### Calculated values for crystals of three elements, elastic constant C13, bulk modulus and Young's modulus

This memo covers 10 crystals of three elements. Their elastic constant C13, bulk modulus and Young's modulus come from PET-MAD-S 1.6 calculations run in UPET and are given in the table that follows.

```
crystal,structure,C13 (GPa),bulk modulus (GPa),Young's modulus (GPa)
Si5CN8,I-4,199.8,279.87,435.11
WMoO4,P-42_1m,145.7,253.70,336.84
LuAl3C3,P6_3/mmc,59.6,149.84,320.04
MgTi11Si8,P4/m,75.0,124.63,234.05
LaRu3B2,P6/mmm,85.1,185.15,222.07
TaNb6P7,R-3m,112.6,144.25,151.18
NaSbN2,I-42d,59.6,69.24,87.46
Ga4In3As7,R3m,31.0,58.61,81.55
Li2PbF6,P321,27.3,42.63,51.87
Cu4BrCl3,P3m1,46.8,57.91,29.48
```

- Sorting by bulk modulus and by elastic constant C13 gives broadly similar orders, since crystals with a higher bulk modulus tend to have a higher elastic constant C13.
- When LuAl3C3 and MgTi11Si8 are compared, the tendency is reversed: LuAl3C3 has the higher bulk modulus, 149.84 GPa against 124.63 GPa, yet its elastic constant C13 is lower, 59.6 GPa against 75.0 GPa.
- Of the crystals listed, Si5CN8 has the highest elastic constant C13 (199.8 GPa) and Li2PbF6 has the lowest elastic constant C13 (27.3 GPa).